# On the volume per atom and density of crystals that contain nitrogen

For 9 crystals that contain nitrogen I calculated the volume per atom and density with MACE-MPA-0+D3(BJ), using MACE, and the following table sets out the results. The column with the mean atomic mass needs no calculation, since the formula already fixes it.

```
crystal           volume per atom (Å³)  density (g/cm³)  mean atomic mass (u)
Sn3N4 (Fd-3m)                     13.0              7.5                    59
ScGaIn2N4 (P3m1)                  14.2              5.8                    50
Ga2InN3 (P3m1)                    12.8              6.4                    49
Y2ScInN4 (P2/m)                   13.1              6.2                    49
BaHfN2O8 (P-3m1)                  13.7              4.8                    39
Ge2SiN4 (I-42d)                   10.9              5.0                    33
Al4GaInN6 (P3m1)                  11.4              4.6                    31
ScAlN2 (P4/mmm)                   10.0              4.2                    25
AlN (wurtzite)                    10.4              3.3                    20
```

If we sort the table by density, AlN comes at one end with 3.3 g/cm³ and Sn3N4 at the other with 7.5 g/cm³. Broadly, I see density and mean atomic mass rising and falling together here, in the sense that a higher density tends to come with a higher mean atomic mass.

I would point to Ga2InN3 and ScGaIn2N4 as a case that goes against this. Although Ga2InN3 has the higher density (6.4 g/cm³, compared with 5.8 g/cm³), its mean atomic mass (49 u) is lower than that of ScGaIn2N4 (50 u). The heavier atoms of ScGaIn2N4 would suggest a higher density, but they occupy more room (14.2 Å³ per atom against 12.8 Å³ for Ga2InN3). That is what makes ScGaIn2N4 the less dense of the two. If I average the density over the 3 crystals that contain aluminium, I get 4.0 g/cm³. For the rest the mean is 6.0 g/cm³.